# Crystals that contain chromium and their calculated volume per atom, net spin moment per atom and band gap on the k-point mesh

Listed below are the volume per atom, net spin moment per atom and band gap on the k-point mesh of 11 crystals that contain chromium. The numbers come from calculations with PBE+U as the method and VASP 6.6.1 as the code. A gap below 0.1 eV counts as zero.

| crystal | volume per atom (Å³) | net moment per atom (μB) | gap on the k-point mesh (eV) |
|---|---|---|---|
| ZnCr4PdO8 (F-43m) | 11.3 | 0.714 | 0.0 |
| Zn2CrFeO5 (P6_3/mmc) | 11.6 | 0.889 | 0.9 |
| CrCoAgF6 (P-31c) | 13.0 | 0.333 | 2.3 |
| LiCrAg2O3 (P4_2/mnm) | 13.8 | 0.000 | 0.4 |
| K3Cr2O2F7 (C2/c) | 15.8 | 0.286 | 1.1 |
| Cr2InMo4O17 (P-3m1) | 15.5 | 0.125 | 0.2 |
| K2MnCrF10 (Pmc2_1) | 15.6 | 0.357 | 1.8 |
| Cr6MoO12 (R-3) | 10.5 | 0.947 | 1.4 |
| RbTaCr3O9 (Pmn2_1) | 12.9 | 0.429 | 0.3 |
| K2CrPd3O6 (R-3m) | 16.7 | 0.167 | 0.0 |
| LaCr3CdO7 (Cmm2) | 14.2 | 0.750 | 0.8 |

The volume per atom spans from 10.5 Å³ for Cr6MoO12 to 16.7 Å³ for K2CrPd3O6. In most pairs of crystals, the one with the larger net spin moment per atom has the smaller volume per atom. K3Cr2O2F7 and LiCrAg2O3 go against this tendency: K3Cr2O2F7 has the larger net spin moment per atom (0.286 μB against 0.000 μB), yet its volume per atom is larger, 15.8 Å³ against 13.8 Å³. Splitting the table into the 3 crystals that contain potassium and the rest gives mean volume per atom values of 16.0 Å³ and 12.8 Å³.

It should be kept in mind that some of these crystals exist only on paper, and calculations like these do not show whether they can be made.